### Table of crystals of two elements with their minimum direct gap, Young's modulus and mean nearest-neighbour distance

Below you'll find minimum direct gap, Young's modulus and mean nearest-neighbour distance for 14 crystals of two elements. These are calculated values (BLYP, run in SIESTA 5.4.2).

```
crystal           minimum direct gap (eV)  Young's modulus (GPa)  mean nearest-neighbour distance (Å)
WO3 (P4/nmm)                        0.453                  206.3                                 1.85
WO3 (P6/mmm)                        1.233                  268.9                                 1.93
WO3 (ReO3 type)                     1.531                  304.4                                 1.93
InF3 (ReO3 type)                    3.531                   87.3                                 2.11
AlN (wurtzite)                      4.213                  309.2                                 1.92
Si3N4 (I-43d)                       4.232                  376.6                                 1.78
Si3N4 (P6_3/m)                      4.370                  311.3                                 1.76
AlN (NiAs type)                     4.580                  371.7                                 2.08
AlN (rock salt)                     5.283                  454.7                                 2.06
ScF3 (ReO3 type)                    6.541                   97.8                                 2.04
MgF2 (fluorite)                     6.667                  126.9                                 2.18
SrF2 (fluorite)                     6.750                   83.9                                 2.56
CaF2 (fluorite)                     7.254                   93.3                                 2.41
YF3 (ReO3 type)                     7.713                   82.8                                 2.20
```

There is a general tendency for the mean nearest-neighbour distance to be larger where the minimum direct gap is larger, with some exceptions. Si3N4 (P6_3/m) doesn't fit that tendency. Its minimum direct gap is larger than that of WO3 (P6/mmm) (4.370 eV against 1.233 eV), yet its mean nearest-neighbour distance is smaller (1.76 Å against 1.93 Å). A further case is Si3N4 (I-43d) versus WO3 (ReO3 type): with 4.232 eV against 1.531 eV, Si3N4 (I-43d) has a larger minimum direct gap, but with 1.78 Å against 1.93 Å, its mean nearest-neighbour distance is smaller. Of all the crystals listed, YF3 has the largest minimum direct gap and WO3 (P4/nmm) the smallest minimum direct gap: 7.713 eV and 0.453 eV, respectively. Going down the group in MgF2 6.667 eV, CaF2 7.254 eV, SrF2 6.750 eV, the minimum direct gap doesn't follow one direction all the way. The mean minimum direct gap is 1.072 eV among the 3 crystals that contain oxygen and 5.558 eV among the remaining ones.